This table covers 8 crystals that contain aluminium. For each of them it gives the bulk modulus, shear modulus, cohesive energy and density. The values come from r2SCAN calculations run in VASP.

| crystal | bulk modulus (GPa) | shear modulus (GPa) | cohesive energy (eV/atom) | density (g/cm³) |
|---|---|---|---|---|
| AlSb (wurtzite) | 56 | 31.8 | 3.3 | 4.18 |
| AlInAsP (P3m1) | 72 | 37.8 | 3.6 | 4.24 |
| InAlN2 (P-4m2) | 173 | 85.2 | 4.7 | 5.51 |
| AlBiO3 (R3c) | 140 | 77.6 | 5.1 | 8.55 |
| Al3InN4 (P-43m) | 191 | 105.5 | 5.2 | 4.52 |
| Al6AsN5 (P31m) | 175 | 105.2 | 5.3 | 3.57 |
| AlN (rock salt) | 278 | 243.5 | 5.7 | 4.15 |
| Al2O3 (Cmc2_1) | 95 | 48.3 | 6.3 | 2.58 |

The order by bulk modulus and the order by shear modulus are identical for every crystal in the table. Split the table into the 4 crystals that contain nitrogen and the others. The mean bulk modulus is 204 GPa in the first group. It is 91 GPa in the second. The bulk modulus ranges from 56 GPa for AlSb to 278 GPa for AlN.